The transverse speed of sound and density given below for 6 crystals of four elements were obtained from LDA calculations performed with VASP.

| crystal | transverse speed of sound (km/s) | density (g/cm³) |
|---|---|---|
| Al2In2SbAs3 (Amm2) | 2.468 | 4.965 |
| Ga2In2SbAs3 (Amm2) | 2.347 | 5.675 |
| BaHf2PbO6 (P4/mmm) | 3.280 | 9.599 |
| SrTi2SnO6 (Fm-3m) | 4.400 | 5.719 |
| YSc2AlN4 (Pmmm) | 5.468 | 4.903 |
| Zn4TeSe2S (Amm2) | 2.363 | 5.408 |

We find no consistent trend linking the density to the transverse speed of sound among the entries listed. Across the table, the transverse speed of sound is highest for YSc2AlN4 (5.468 km/s) and lowest for Ga2In2SbAs3 (2.347 km/s).